This table gives calculated values of the minimum direct gap and electron affinity for 17 films with (100) faces. The calculations used r2SCAN as implemented in VASP. The geometries come from an earlier relaxation with PBE.

| crystal | crystal structure | film | minimum direct gap (eV) | electron affinity (eV) |
|---|---|---|---|---|
| ZrO2(100) | P4_2/mnm | 4.9 Å | 4.8 | 3.2 |
| SiGe5(100) | Imm2 | 8.1 Å, H-capped | 1.5 | 3.4 |
| Mg5CdO6(100) | C2/m | 4.6 Å | 0.3 | 3.5 |
| SiSn(100) | Pmm2 | 10.7 Å, H-capped | 1.1 | 3.6 |
| SiO2(100) | – | 13 Å, O at the surface | 5.4 | 3.7 |
| Cd3Se2S(100) | Imm2 | 4.3 Å | 2.3 | 3.8 |
| AlIn2AsP2(100) | Imm2 | 8.3 Å | 1.8 | 3.8 |
| SnPbSe2(100) | P4/nmm | 6.5 Å | 1.1 | 4.0 |
| Al2SeS(100) | Pmn2_1 | 9.4 Å | 1.5 | 4.1 |
| AgInTe2(100) | P-42_1m | 14.7 Å | 1.1 | 4.2 |
| Pd2TeSe3(100) | P2_1 | 18.2 Å | 0.6 | 4.3 |
| Bi2Se3(100) | Pnma | 17.5 Å | 1.3 | 4.4 |
| BiSbSe3(100) | Pnma | 5.8 Å | 1.5 | 4.4 |
| RuTeSe(100) | Pmn2_1 | 9.8 Å | 0.3 | 4.8 |
| TiO2(100) | – | 9 Å, O at the surface | 2.8 | 5.3 |
| AuPS4(100) | I-4 | 9.8 Å | 1.1 | 5.3 |
| SnO2(100) | rutile | 7.2 Å | 2.2 | 6.4 |

In this table, the minimum direct gap and the electron affinity show no clear relation to each other.